Minimum direct gaps of crystals of three elements

We calculated the minimum direct gaps of 12 crystals of three elements with revPBE, using SIESTA 5.4.2. The results are listed below. The geometries used here come from earlier relaxations with PBE. The mean atomic mass is not a calculated result. It follows directly from the formula.

\begin{tabular}{lrrr}
\hline
crystal & structure & minimum direct gap (eV) & mean atomic mass (u) \\
\hline
CsRbI2 & R-3m & 4.1 & 118.04 \\
InAlSb2 & R3m & 0.3 & 96.33 \\
Al4InSb5 & R3m & 0.8 & 83.15 \\
LaLuO3 & R-3c & 4.0 & 72.38 \\
NaBiO2 & C2/c & 1.2 & 65.99 \\
ZrHf3O8 & P-4m2 & 4.3 & 62.89 \\
Ga3AsP2 & Imm2 & 1.3 & 57.67 \\
Ta2Zn2O7 & Fd-3m & 2.2 & 54.97 \\
GaAgO2 & R3m & 1.0 & 52.40 \\
Y3TaO7 & Cmcm & 3.6 & 50.88 \\
LiTaO3 & R3c & 3.7 & 47.18 \\
B2PN & R3m & 1.5 & 16.65 \\
\hline
\end{tabular}

The minimum direct gap is largest for ZrHf3O8, at 4.3 eV, and smallest for InAlSb2, at 0.3 eV. In this table the minimum direct gap and the mean atomic mass show no clear relation.